Crystals that contain antimony: minimum direct gaps

The following table gives the minimum direct gaps for 17 crystals that contain antimony. The values are results of r2SCAN calculations run in VASP. The mean atomic mass in the table is not a calculated result but follows directly from the chemical formula.

| crystal | minimum direct gap (eV) | mean atomic mass (u) |
|---|---|---|
| AlIn5SbAs5 (Pm) | 0.2 | 91.5 |
| AlGa3Sb4 (P-43m) | 0.7 | 90.4 |
| K2CuSbCl6 (Fm-3m) | 1.9 | 47.6 |
| GaSb (R-3m) | 0.3 | 95.7 |
| Al2GaInSbAs3 (Cm) | 1.0 | 73.1 |
| K3SbO4 (P-43n) | 3.4 | 37.9 |
| In4B2Sb3As3 (C2) | 0.3 | 89.2 |
| TaSbO5 (I4mm) | 2.6 | 54.7 |
| AgSbSe (Pnma) | 0.2 | 102.9 |
| NaSbO3 (Cmcm) | 1.6 | 38.5 |
| Al3Ga3Sb2As3P (Cm) | 1.5 | 65.8 |
| AlSbAs2 (Pmn2_1) | 1.2 | 74.6 |
| BiSbO4 (Cmmm) | 2.4 | 65.8 |
| Na3SbO4 (I-43m) | 3.1 | 31.8 |
| SiSb12O20 (I23) | 3.1 | 54.8 |
| AlGa2Sb2P (P3m1) | 0.5 | 73.5 |
| TiRhSb (half-Heusler) | 1.8 | 90.8 |

The data suggest an inverse link between mean atomic mass and minimum direct gap, in the sense that a smaller minimum direct gap is mostly found together with a higher mean atomic mass. Against this tendency, TiRhSb has a higher mean atomic mass than Al2GaInSbAs3 (90.8 u and 73.1 u) but a larger minimum direct gap (1.8 eV and 1.0 eV). Averaged over the 6 crystals that contain oxygen, the minimum direct gap is 2.7 eV. The average for the other crystals is 0.9 eV.